The following 6 point defects in crystals that contain silver are listed with their gap between filled and empty levels and maximum atomic spin moment, as calculated with HSE06@PBE in the program GPAW. All structures used here had previously been relaxed with PBEsol.

| crystal | crystal structure | defect | gap between filled and empty levels (eV) | max. spin moment of an atom (μB) |
|---|---|---|---|---|
| Li2NbAgS4 | P-42m | 12.5% Br | 1.13 | 0.43 |
| GaAgO2 | R-3m | O interstitial, cell of 29 atoms | 1.33 | 0.42 |
| NaAgF2 | Pm | 8.33% O | 1.84 | 0.37 |
| Cs2YAgCl6 | Fm-3m | Te-doped, cell of 30 atoms | 1.08 | 0.34 |
| CsAgO | I4/mmm | 25% Pb | 0.90 | 0.13 |
| GaInAg2Se4 | C2 | Se-on-In antisite, +2.4% biaxial strain in the (110) plane, cell of 32 atoms | 0.52 | 0.12 |

- There is a tendency for a larger gap between filled and empty levels to go with a larger maximum atomic spin moment.
- NaAgF2 with 8.33% O and Li2NbAgS4 with 12.5% Br go against this tendency. The gap between filled and empty levels of NaAgF2 with 8.33% O is larger (1.84 eV against 1.13 eV), while its maximum atomic spin moment is smaller: 0.37 μB against 0.43 μB.
- Among these crystals, the gap between filled and empty levels is largest for NaAgF2 with 8.33% O and smallest for the Se-on-In antisite in GaInAg2Se4, at 1.84 eV and 0.52 eV respectively.